This section looks at 9 crystals that contain nitrogen. For each of them, the Debye temperature, mean nearest-neighbour distance and maximum zone-centre phonon frequency without LO shift were calculated with PET-MAD-S 1.6, using UPET 0.3.1.

```
crystal             elastic Debye temperature (K)  mean nearest-neighbour distance (Å)  max. phonon at Γ, no LO shift (cm⁻¹)
LiTa2SbN4 (I-4m2)                          451.67                                 2.20                                554.70
TaW2CN2 (P-6m2)                            499.72                                 2.20                                533.93
YInN2 (P4/nmm)                             532.60                                 2.28                                604.90
GaIn4As2N3 (R3m)                           266.57                                 2.23                                619.28
Ti3Nb2V2N7 (R3m)                           692.50                                 2.10                                616.29
Si3Ge3N8 (C2)                              804.59                                 1.76                                928.94
Ba2Hf2H3N3 (P-4m2)                         399.14                                 2.26                               1147.75
Ti2Nb2CN3 (Cmmm)                           689.43                                 2.14                                726.05
Ta5NbN6 (P-62m)                            542.18                                 2.08                                737.27
```

In most cases, a crystal with a larger mean nearest-neighbour distance has a lower Debye temperature. An exception is YInN2: its mean nearest-neighbour distance is larger than that of LiTa2SbN4 (2.28 Å against 2.20 Å), yet its Debye temperature is higher (532.60 K against 451.67 K). The Debye temperature ranges from 266.57 K for GaIn4As2N3 up to 804.59 K for Si3Ge3N8.